Table of gap between filled and empty levels and outward shift of the neighbours across point defects in crystals that contain tellurium

For 10 point defects in crystals that contain tellurium we calculated the gap between filled and empty levels and outward shift of the neighbours with PBEsol, using VASP 6.6.1. The results are collected in the table below.

| crystal | crystal structure | defect | gap between filled and empty levels (eV) | mean outward shift of neighbours (Å) |
|---|---|---|---|---|
| CaMgTe2 | P3m1 | Ca vacancy, +1.2% biaxial strain in the (0001) plane, cell of 35 atoms | 0.585 | -0.435 |
| BiSbTe3 | – | Te vacancy (next to 1 Bi and 2 Sb), sheet, cell of 19 atoms | 0.309 | -0.054 |
| BiSbTe2S | – | S vacancy (next to 2 Bi and 4 Sb), sheet, cell of 19 atoms | 0.283 | -0.098 |
| Cd2TeS | R3m | S vacancy (site 1 of 2), cell of 31 atoms | 0.249 | -0.211 |
| CdHgTeSe | R3m | Te-on-Hg antisite, cell of 28 atoms | 0.147 | 0.098 |
| CdPbTe2 | Cm | Cd-on-Te antisite (site 1 of 6), cell of 24 atoms | 0.000 | -0.006 |
| CdHg5Te6 | P31m | Hg-on-Te antisite (site 2 of 3), cell of 36 atoms | 0.000 | 0.060 |
| PdPtTe4 | P2_1/c | Pd-on-Pt antisite, cell of 24 atoms | 0.000 | 0.008 |
| InSb3Te6 | – | Te-on-Sb antisite (site 1 of 3), sheet, cell of 20 atoms | 0.000 | 0.022 |
| Sb4Te5Se | C2/m | Se-on-Sb antisite (next to 1 Se and 5 Te), cell of 30 atoms | 0.000 | 0.012 |

- In most rows, a larger gap between filled and empty levels is paired with a smaller outward shift of the neighbours. Treat this as a tendency, not a rule.
- When the Te-on-Hg antisite in CdHgTeSe and the Cd-on-Te antisite in CdPbTe2 are compared, the tendency is reversed: the Te-on-Hg antisite in CdHgTeSe has the larger gap between filled and empty levels, 0.147 eV against 0.000 eV, yet its outward shift of the neighbours is larger, 0.098 Å against -0.006 Å.
- The Te vacancy in BiSbTe3 and the S vacancy in Cd2TeS form a further exception. The Te vacancy in BiSbTe3 has 0.309 eV for its gap between filled and empty levels and the S vacancy in Cd2TeS has 0.249 eV, so the gap between filled and empty levels of the Te vacancy in BiSbTe3 is larger. Even so, the Te vacancy in BiSbTe3 has an outward shift of the neighbours of -0.054 Å, which is larger than the -0.211 Å of the S vacancy in Cd2TeS.